The table below gathers 10 point defects in crystals that contain sulfur and gives their distance to the site's neighbours and maximum gap near the Fermi level, all calculated with r2SCAN in the unnamed plane-wave code.

| crystal | crystal structure | defect | mean distance to neighbours (Å) | max. gap near the Fermi level (eV) |
|---|---|---|---|---|
| Cu2ZnSnS4 | I-4 | 12.5% Si | 2.17 | 0.585 |
| Zr3Hf2S10 | – | 5% As, sheet | 2.71 | 0.921 |
| Zn4Cd2Te3S3 | Cm | Hg-doped, cell of 36 atoms | 2.67 | 0.948 |
| In2S3 | R-3c | Ga-doped, cell of 30 atoms | 2.51 | 0.956 |
| ZnCd6Se3S4 | R3m | P-doped, cell of 42 atoms | 2.50 | 1.037 |
| Ga2TeS2 | I4_1md | 25% As | 2.44 | 1.158 |
| ZnS | P6_3mc | 16.7% Hg | 2.52 | 1.387 |
| Cs4Au6S5 | P31m | 25% Ba | 3.97 | 2.501 |
| Na2PS3 | C2/m | Ca-doped, cell of 36 atoms | 2.85 | 2.674 |
| BeS | zinc blende | 6.25% Br | 2.41 | 3.162 |

The maximum gap near the Fermi level and the distance to the site's neighbours show no clear connection in this table. Averaged over the 4 crystals that contain zinc, the maximum gap near the Fermi level comes to 0.989 eV. The remaining crystals average 1.895 eV.